## A table of crystals of space group C2/m with their Young's modulus, Debye temperature and maximum zone-centre phonon frequency without LO shift

Let us work through a set of 9 crystals of space group C2/m. Their Young's modulus, Debye temperature and maximum zone-centre phonon frequency without LO shift were calculated with VASP 6.6.1 at the PBEsol level and are listed below.

| crystal | Young's modulus (GPa) | elastic Debye temperature (K) | max. phonon at Γ, no LO shift (cm⁻¹) |
|---|---|---|---|
| Zr4CN3 | 418.3 | 697.1 | 598.09 |
| Sc2Sn2O7 | 104.2 | 398.2 | 936.20 |
| NaCu3S2 | 47.0 | 252.7 | 327.11 |
| TaPb2BiO6 | 90.7 | 246.9 | 742.60 |
| Na2AlCoO4 | 240.5 | 743.4 | 610.11 |
| HfSi2GeO8 | 367.4 | 746.3 | 862.07 |
| Si3GeO8 | 460.4 | 1023.0 | 898.08 |
| Sc4AlN5 | 382.3 | 905.9 | 654.49 |
| Al2O3 | 261.7 | 838.9 | 819.45 |

The Debye temperature ranges from 246.9 K for TaPb2BiO6 up to 1023.0 K for Si3GeO8. In most rows, the Debye temperature is higher when the Young's modulus is higher. This is a tendency rather than a strict rule. Compare Zr4CN3 and Al2O3. Zr4CN3 has the higher Young's modulus, 418.3 GPa against 261.7 GPa. But its Debye temperature, 697.1 K, is lower than the 838.9 K of Al2O3. Among the crystals, 3 contain aluminium. Their Debye temperature averages 829.4 K, and that of the other crystals averages 560.7 K.